# Crystals that contain cobalt: band gap, formation energy and effective hole mass

For 14 crystals that contain cobalt, band gap, formation energy and effective hole mass were calculated with r2SCAN using VASP 6.6.1. The results are given below.

| crystal | band gap (eV) | formation energy (eV/atom) | hole mass (mₑ) |
|---|---|---|---|
| HfCoBi (half-Heusler) | 1.11 | −0.346 | 0.4 |
| NbCoSi (half-Heusler) | 1.08 | −0.642 | 0.6 |
| Ti4CoIr3Sb4 (P-43m) | 1.13 | −0.877 | 0.6 |
| Ti4Co3IrSb4 (P-43m) | 0.90 | −0.733 | 0.7 |
| TiCoSb (half-Heusler) | 1.18 | −0.680 | 0.7 |
| In2CoAg3O6 (C2/m) | 1.05 | −1.152 | 1.0 |
| ZrCoBi (half-Heusler) | 1.13 | −0.443 | 1.2 |
| ZrTi3Co4Sb4 (P-43m) | 1.14 | −0.692 | 1.2 |
| Zr3TiCo4Sb4 (P-43m) | 1.13 | −0.749 | 1.3 |
| CaCo2S4 (spinel) | 1.24 | −0.817 | 2.0 |
| Cr4CdCoO8 (F-43m) | 1.72 | −2.104 | 3.7 |
| NaCoO2 (R-3m) | 1.72 | −1.628 | 4.2 |
| Cs3CoBr5 (I4/mcm) | 2.02 | −1.740 | 5.7 |
| Be3CoO4 (I-42m) | 1.72 | −2.447 | 6.4 |

The effective hole mass ranges from 0.4 mₑ for HfCoBi to 6.4 mₑ for Be3CoO4. Crystals with a larger effective hole mass tend to have a larger band gap as well. Compared with Ti4CoIr3Sb4, In2CoAg3O6 has a larger effective hole mass (1.0 mₑ against 0.6 mₑ) but a smaller band gap (1.05 eV against 1.13 eV), contrary to the tendency. Separating the 4 crystals that contain oxygen from the others gives mean effective hole masses of 3.8 mₑ and 1.4 mₑ, respectively. Whether each of these crystals can actually be made is not established by calculations of this kind, and some are known only on paper.